The table lists longitudinal speed of sound, transverse speed of sound and elastic constant C13 for 11 crystals that contain barium. All values are calculated with PET-OMat-S in UPET.

| crystal | longitudinal speed of sound (km/s) | transverse speed of sound (km/s) | C13 (GPa) |
|---|---|---|---|
| BaFe2PbO6 (P4/mmm) | 5.4 | 3.080 | 89 |
| Ba2LaVO6 (I4/m) | 5.4 | 2.475 | 82 |
| BaGa3Cu (I4mm) | 3.7 | 2.107 | 38 |
| BaCuSn3 (I4mm) | 3.2 | 1.570 | 35 |
| Ba2EuSi6 (P-3m1) | 4.5 | 2.562 | 33 |
| Ba2CaSi6 (P-3m1) | 5.1 | 3.005 | 32 |
| Ba2CuAuAs2 (P-6m2) | 3.6 | 2.025 | 30 |
| BaSn2 (P-3m1) | 3.0 | 1.702 | 17 |
| Ba2MnHgO4 (P4/mmm) | 3.0 | 1.813 | 10 |
| K3BaSe2I (P4/mmm) | 3.2 | 1.637 | 5 |
| K3BaSe2Cl (P4/mmm) | 3.2 | 1.608 | 5 |

- Mean longitudinal speed of sound: 4.6 km/s for the 3 crystals that contain oxygen, 3.7 km/s for the rest.
- Transverse speed of sound and longitudinal speed of sound tend to rise together in this table.
- Against the trend, BaSn2 has a higher transverse speed of sound than BaCuSn3, 1.702 km/s against 1.570 km/s, while its longitudinal speed of sound of 3.0 km/s is lower than the 3.2 km/s of BaCuSn3.
- The tendency also fails for Ba2MnHgO4 and K3BaSe2Cl: with a higher transverse speed of sound than K3BaSe2Cl (1.813 km/s against 1.608 km/s), Ba2MnHgO4 still has a lower longitudinal speed of sound (3.0 km/s against 3.2 km/s).